Calculated density of states near the Fermi level and substitution energy of point defects in crystals that contain magnesium

We calculated the density of states near the Fermi level and substitution energy for 8 point defects in crystals that contain magnesium with PBEsol in VASP 6.6.1, and the results are listed below.

```
crystal,crystal structure,defect,DOS within 0.4 eV of the Fermi level (states/eV per atom),substitution energy (eV)
Mg3MnNi2,Fd-3m,"Cr-doped, cell of 24 atoms",0.59,0.50
MgCu2,R-3m,"Au-doped, −1.5% biaxial strain in the (111) plane, cell of 24 atoms",0.36,-0.17
MgAl3,Cmmm,"Si-doped, cell of 32 atoms",0.35,0.19
Li3MgAl4,P-4m2,"Cd-doped, cell of 32 atoms",0.33,0.39
MgSi,P-1,"Zn-doped, cell of 36 atoms",0.28,0.80
Mg2Ag2CO,R3m,"P-doped, −0.8% biaxial strain in the (0001) plane, cell of 24 atoms",0.25,-2.32
MgGePb2N4,I-4,"Li-doped, cell of 32 atoms",0.23,1.02
Mg4InSb,R-3m,"Ge-doped, cell of 24 atoms",0.23,0.13
```

The substitution energy does not follow the density of states near the Fermi level in any clear way for these crystals. The highest substitution energy belongs to Li-doped MgGePb2N4 (1.02 eV), and the lowest to P-doped Mg2Ag2CO (-2.32 eV).